Films that contain cadmium: mean nearest-neighbour distance and surface energy

The data set contains 8 films that contain cadmium. For each, the mean nearest-neighbour distance and surface energy were calculated with Stillinger-Weber, using LAMMPS 22 Jul 2025.

```
crystal	crystal structure	film	mean nearest-neighbour distance (Å)	surface energy (J/m²)
Cd5HgS6(010)	Cm	12.6 Å	2.5270	0.92
CdS(11-20)	wurtzite	12.4 Å	2.5255	0.92
Cd4HgTe4Se(100)	Imm2	9.1 Å	2.7318	0.57
Cd3TeSeS(010)	Imm2	8.8 Å	2.6094	0.72
ZnCdHg2S4(010)	Cm	10.3 Å	2.4398	0.82
ZnCd2Hg3Te3S3(010)	Cm	19.5 Å	2.5331	0.58
ZnCd2SeS2(010)	Imm2	12.2 Å	2.4383	0.93
Zn3Cd2TeSe4(100)	Imm2	8.5 Å	2.5190	0.78
```

A higher surface energy goes, for most of the crystals, with a smaller mean nearest-neighbour distance. The tendency does not hold for Cd5HgS6(010) and Zn3Cd2TeSe4(100). Although the surface energy of Cd5HgS6(010) is higher (0.92 J/m² compared with 0.78 J/m²), its mean nearest-neighbour distance, 2.5270 Å, is larger than that of Zn3Cd2TeSe4(100), 2.5190 Å.